### Table of mean nearest-neighbour distance and density for crystals that contain antimony

For 13 crystals that contain antimony, the mean nearest-neighbour distance and density were calculated with PET-OMat-S in UPET 0.3.1 and collected in the table below. No calculation was needed for the mean atomic mass, which followed from the formula.

| crystal | structure | mean nearest-neighbour distance (Å) | mean atomic mass (u) | density (g/cm³) |
|---|---|---|---|---|
| Al3B3SbP2N3 | P31m | 1.81 | 28 | 3.74 |
| GaB3SbP3 | R3m | 2.10 | 40 | 4.27 |
| Al2SbP | Pmm2 | 2.48 | 52 | 3.42 |
| CoSb2O4 | P4_2/mbc | 2.00 | 52 | 5.44 |
| Fe2BiSbO6 | Cm | 1.97 | 54 | 6.23 |
| PbSb2O6 | R-3m | 2.07 | 61 | 7.48 |
| Mn2Co2SbAs | P-4m2 | 2.43 | 71 | 7.75 |
| Ga3Sb2N | Cc | 2.23 | 78 | 5.83 |
| V2SbTe | P-6m2 | 2.78 | 88 | 6.88 |
| In5Sb3N2 | I-4m2 | 2.51 | 97 | 5.97 |
| FeCu2WSb2 | P4mm | 2.61 | 102 | 10.24 |
| CdSnSb2 | Pmn2_1 | 2.84 | 119 | 5.39 |
| CaOs4Sb12 | Im-3 | 2.71 | 133 | 8.96 |

Where the mean atomic mass was higher, the mean nearest-neighbour distance was mostly larger too. An example that did not follow was Fe2BiSbO6 against GaB3SbP3. The mean atomic mass was 54 u for Fe2BiSbO6 and 40 u for GaB3SbP3, yet the mean nearest-neighbour distance of Fe2BiSbO6 (1.97 Å) was smaller than that of GaB3SbP3 (2.10 Å). The mean nearest-neighbour distance was largest for CdSnSb2 and smallest for Al3B3SbP2N3, with values of 2.84 Å and 1.81 Å.

Calculations of this kind do not show whether a crystal can be made, and some of the crystals here exist only on paper.